We calculate the c-axis Drude plasma energy, Fermi velocity and basal-plane phonon-limited resistivity at 300 K of 11 crystals of the NiAs type with PBEsol, using the unnamed code, and collect the results in the table below.

| crystal | c-axis Drude plasma energy (eV) | mean Fermi velocity (×10⁵ m/s) | basal-plane phonon-limited resistivity at 300 K (μΩ cm) |
|---|---|---|---|
| TiAs | 4.2 | 2.7 | 52 |
| ZrAs | 4.4 | 4.2 | 45 |
| LaH | 3.6 | 3.3 | 44 |
| ScSe | 4.2 | 3.7 | 40 |
| VP | 3.7 | 2.4 | 38 |
| TiAl | 3.7 | 3.1 | 32 |
| PtTe | 8.5 | 6.7 | 28 |
| AlRu | 10.4 | 5.7 | 27 |
| WP | 7.2 | 7.1 | 24 |
| RhTe | 6.5 | 5.7 | 23 |
| IrSn | 5.1 | 8.0 | 8 |

In most cases, a higher Fermi velocity goes together with a higher c-axis Drude plasma energy. The tendency does not hold for IrSn and AlRu. With 8.0 ×10⁵ m/s against 5.7 ×10⁵ m/s, IrSn has the higher Fermi velocity, yet its c-axis Drude plasma energy (5.1 eV) is lower than that of AlRu (10.4 eV).